The table lists density of states near the Fermi level and substitution energy for 6 point defects in crystals that contain mercury, calculated with PBEsol in VASP.

| crystal | crystal structure | defect | DOS within 0.4 eV of the Fermi level (states/eV per atom) | substitution energy (eV) |
|---|---|---|---|---|
| LiHg3 | P6_3/mmc | Cu-doped, +1.2% biaxial strain in the (0001) plane, cell of 24 atoms | 0.27 | 1.678 |
| Hg2AsI | R3m | Ge-doped, cell of 28 atoms | 0.12 | 0.260 |
| InHgPt | P3m1 | Si-doped, cell of 36 atoms | 0.37 | 0.164 |
| CaHgGeSb2 | P-6m2 | Sc-doped, cell of 30 atoms | 0.46 | 0.031 |
| Ag5HgSn2 | Pm | In-doped, cell of 32 atoms | 0.25 | -0.194 |
| Ag2HgSnTe2Se2 | Fmm2 | Cd-doped, cell of 32 atoms | 0.16 | -0.545 |

The density of states near the Fermi level ranges from 0.12 states/eV per atom for Ge-doped Hg2AsI to 0.46 states/eV per atom for Sc-doped CaHgGeSb2. No consistent trend links density of states near the Fermi level and substitution energy in these data.

The defects are neutral, and their energies are for atoms exchanged with the pure elements.